What follows is a table of formation energy and density of states near the Fermi level for 7 crystals of space group P-1, computed with PBEsol in VASP 6.6.1.

| crystal | formation energy (eV/atom) | DOS within 0.2 eV of the Fermi level (states/eV per atom) |
|---|---|---|
| HfCuF6 | −2.90 | 0.81 |
| GaIn3Te4 | −0.26 | 0.43 |
| AgPbF6 | −1.58 | 0.51 |
| In2AuSb2 | −0.06 | 0.39 |
| AgSnF6 | −1.92 | 0.61 |
| ReSb4 | 0.20 | 0.36 |
| AgGeF6 | −1.91 | 0.63 |

The density of states near the Fermi level ranges from 0.36 states/eV per atom for ReSb4 up to 0.81 states/eV per atom for HfCuF6. On the whole, the formation energy goes down as the density of states near the Fermi level goes up: where the density of states near the Fermi level is higher, the formation energy is mostly lower.

The tendency does not hold for AgGeF6 and AgSnF6. Although AgGeF6 has a higher density of states near the Fermi level (0.63 states/eV per atom against 0.61 states/eV per atom), its formation energy (−1.91 eV/atom) is higher than that of AgSnF6 (−1.92 eV/atom). Take AgGeF6 0.63 states/eV per atom, AgSnF6 0.61 states/eV per atom, AgPbF6 0.51 states/eV per atom. Only one element is replaced each time, by the next one down the same group, and the density of states near the Fermi level goes down at each step.